Calculated maximum zone-centre phonon frequency without LO shift and elastic constant C11 of crystals of space group Fm-3m

Table entries give the maximum zone-centre phonon frequency without LO shift and elastic constant C11 for 14 crystals of space group Fm-3m. These values come from PET-OMAD-S calculations carried out in UPET.

```
crystal    max. phonon at Γ, no LO shift (cm⁻¹)  C11 (GPa)
AuSn3                                       102       55.7
Li3Pb                                       330       31.8
Li3Au                                       375       40.5
Sr6BiAsN2                                   416      106.9
Sr6BiPN2                                    429      112.1
Sr6SnO8                                     470      166.8
Sr6TiO8                                     574      184.3
Rb2NbSbO6                                   775      343.6
Ba2YTaO6                                    806      291.5
K2TaAsO6                                    839      394.4
K2TaSbO6                                    855      379.6
K2TaPO6                                     873      415.1
LiW2O6                                      994      563.8
ScBiH6                                     1593      108.5
```

The elastic constant C11 ranges from 31.8 GPa for Li3Pb to 563.8 GPa for LiW2O6. In general, the elastic constant C11 rises with the maximum zone-centre phonon frequency without LO shift, though not in every case.

The tendency does not hold for ScBiH6 and Rb2NbSbO6: ScBiH6 has the higher maximum zone-centre phonon frequency without LO shift, 1593 cm⁻¹ against 775 cm⁻¹, but a lower elastic constant C11, 108.5 GPa against 343.6 GPa. Averaged over the 8 crystals that contain oxygen, the elastic constant C11 is 342.4 GPa. The remaining crystals average 75.9 GPa. Not all of these crystals are necessarily possible to make. Calculations of this kind cannot show this, and some crystals exist only on paper.